Calculated with r2SCAN+D3(BJ) in GPAW 26.7.0, the density, density of states near the Fermi level and volume per atom of 12 crystals that contain gold are set out below. The mean atomic mass requires no calculation, being determined by the formula.

| crystal | density (g/cm³) | DOS within 0.2 eV of the Fermi level (states/eV per atom) | mean atomic mass (u) | volume per atom (Å³) |
|---|---|---|---|---|
| BaAu5 (P6/mmm) | 14.00 | 0.45 | 187.0 | 22.18 |
| Cu3Au3Sn2 (Amm2) | 12.64 | 0.25 | 127.4 | 16.73 |
| Cd2AgAu (Heusler) | 12.00 | 0.24 | 132.4 | 18.32 |
| Zn2AgAu (Heusler) | 11.82 | 0.22 | 108.9 | 15.29 |
| LiAu (CsCl type) | 11.64 | 0.22 | 102.0 | 14.55 |
| MgAu (CsCl type) | 10.69 | 0.27 | 110.6 | 17.18 |
| AuBr (rock salt) | 9.79 | 0.28 | 138.4 | 23.47 |
| InAuO (Cmme) | 9.15 | 0.08 | 109.3 | 19.83 |
| CaAuBi (half-Heusler) | 9.14 | 0.09 | 148.7 | 27.02 |
| Li2AuAs (Heusler) | 8.13 | 0.29 | 71.4 | 14.60 |
| CaAuSb (half-Heusler) | 7.81 | 0.03 | 119.6 | 25.42 |
| GaAuTeSe (R3m) | 7.75 | 0.61 | 118.3 | 25.37 |

The volumes per atom and mean atomic masses broadly rise together: crystals with a larger volume per atom mostly show a higher mean atomic mass. One departure from the tendency involves InAuO and Cu3Au3Sn2. Although InAuO has the larger volume per atom of the two, at 19.83 Å³ against 16.73 Å³, its mean atomic mass of 109.3 u is lower than the 127.4 u of Cu3Au3Sn2. The volume per atom ranges from 14.55 Å³ for LiAu to 27.02 Å³ for CaAuBi.